## Log entry: formation energy and maximum zone-centre phonon frequency without LO shift of crystals of space group Pmm2

For 19 crystals of space group Pmm2 I ran PET-MAD-S 1.6+D3(BJ) calculations in UPET to get the formation energy and maximum zone-centre phonon frequency without LO shift. The values are in the table. I took the mean atomic mass from the formula, not from the calculations.

| crystal | mean atomic mass (u) | formation energy (eV/atom) | max. phonon at Γ, no LO shift (cm⁻¹) |
|---|---|---|---|
| GaB7P4N4 | 20.33 | -0.403 | 1305.03 |
| W3MoTe4Se4 | 122.81 | -0.381 | 314.99 |
| YSc3Al2N6 | 30.15 | -1.855 | 762.44 |
| AlB7P4N4 | 17.66 | -0.486 | 1320.01 |
| Cs2Ba2Br3Cl3 | 88.65 | -2.546 | 233.60 |
| WMo3Se2S6 | 68.50 | -0.973 | 430.52 |
| Ti2BrN2Cl | 39.85 | -1.805 | 645.23 |
| In6Sb2As3P | 99.02 | -0.294 | 296.87 |
| AlB7As8 | 43.88 | 0.308 | 950.92 |
| InB7P4N4 | 23.15 | -0.372 | 1266.25 |
| Zn2Cd2SeS3 | 66.34 | -0.898 | 318.32 |
| Zn3HgSe2S2 | 77.35 | -0.762 | 304.74 |
| Al6Sb2As3P | 55.10 | -0.460 | 426.90 |
| YSc3Ga2N6 | 37.27 | -1.502 | 700.52 |
| Zn3HgTe2Se2 | 101.23 | -0.561 | 215.98 |
| Cs2Ca2Br3Cl3 | 69.20 | -2.564 | 278.13 |
| YSc3In2N6 | 44.79 | -1.475 | 651.38 |
| B8AsPN6 | 17.28 | -0.445 | 1604.77 |
| Cd3HgSe2S2 | 94.99 | -0.657 | 268.45 |

- B8AsPN6 has the highest maximum zone-centre phonon frequency without LO shift in the table (1604.77 cm⁻¹), and Zn3HgTe2Se2 has the lowest maximum zone-centre phonon frequency without LO shift (215.98 cm⁻¹).
- Where the maximum zone-centre phonon frequency without LO shift is higher, the mean atomic mass is usually lower. The rule is not strict.
- I note W3MoTe4Se4 as an exception. Against Cs2Ba2Br3Cl3, it has the higher maximum zone-centre phonon frequency without LO shift (314.99 cm⁻¹ against 233.60 cm⁻¹), while its mean atomic mass is higher (122.81 u against 88.65 u).
- For W3MoTe4Se4 and Zn2Cd2SeS3 the maximum zone-centre phonon frequency without LO shift is almost the same (314.99 cm⁻¹, 318.32 cm⁻¹). The mean atomic mass is not: 122.81 u for W3MoTe4Se4, 66.34 u for Zn2Cd2SeS3.
- Mean maximum zone-centre phonon frequency without LO shift: 1289.40 cm⁻¹ over the 5 crystals that contain boron, 417.72 cm⁻¹ over all others.
- I followed one element down its group: YSc3Al2N6 762.44 cm⁻¹, YSc3Ga2N6 700.52 cm⁻¹, YSc3In2N6 651.38 cm⁻¹. The maximum zone-centre phonon frequency without LO shift falls at every step.